### Crystals that contain antimony: calculated Poisson's ratio and volume per atom

The table contains 13 crystals that contain antimony. For each crystal it shows the Poisson's ratio and volume per atom, calculated with PET-OMat-S+D3(BJ) in UPET.

| crystal | structure | Poisson's ratio | volume per atom (Å³) |
|---|---|---|---|
| BiSbTe3 | Cm | 0.300 | 32.965 |
| Bi2Sb2Te5Se | P2/m | 0.309 | 31.804 |
| BiSbTe2Se | P2/m | 0.291 | 30.720 |
| BiSbTe2Se | R3m | 0.285 | 30.620 |
| Bi2Sb2Te3SeS2 | Cm | 0.278 | 29.358 |
| Sb4Te3Se3 | Pm | 0.321 | 29.273 |
| AlGaInSb2As | Pm | 0.284 | 28.761 |
| InSbS | C2/m | 0.253 | 28.065 |
| MgGeSbAs | I2_12_12_1 | 0.322 | 27.619 |
| InSbTeSe2 | R3m | 0.344 | 27.447 |
| Sb2TeSeS | C2/m | 0.278 | 27.424 |
| ScSb3Te2Se4 | Cm | 0.263 | 27.202 |
| Y3Al3InSbN8 | Pm | 0.293 | 13.853 |

In this table, the Poisson's ratio and the volume per atom show no clear relation. The Poisson's ratio of BiSbTe2Se (P2/m) is 0.291 and that of Y3Al3InSbN8 is 0.293, almost the same. Their volumes per atom, 30.720 Å³ and 13.853 Å³, differ clearly.